This table holds calculated formation energy and band gap for 14 crystals of space group I-42d. The method was PBE, run in VASP 6.6.1. The column of mean atomic mass is not output of the calculations. It is taken from the formula.

```
crystal  mean atomic mass (u)  formation energy (eV/atom)  band gap (eV)
SiSnC2                  42.70                        0.28          1.312
SiGe2Pb                 95.14                        0.17          0.000
GeSiC2                  31.18                        0.05          1.546
ZnGeAs2                 71.96                       −0.16          0.000
BeSiAs2                 46.74                       −0.21          1.054
MgGeAs2                 61.69                       −0.27          0.541
GaCuTe2                 97.12                       −0.28          0.190
GaAgTe2                108.20                       −0.29          0.176
InAgSe2                 95.16                       −0.43          0.000
LaY3Al8                 51.79                       −0.52          0.000
GaCuS2                  49.35                       −0.58          0.687
LiInS2                  46.47                       −0.95          2.167
Hf2GeN4                 69.38                       −1.02          1.724
LiGaS2                  35.20                       −1.03          2.829
```

The mean atomic mass tends to fall as the band gap rises. It is mostly lower where the band gap is larger. GaCuTe2 is an exception. Its band gap is larger than that of LaY3Al8, 0.190 eV against 0.000 eV. Yet its mean atomic mass is higher, 97.12 u against 51.79 u. The crystals that contain sulfur number 3. They have a mean band gap of 1.894 eV. For the rest it is 0.595 eV.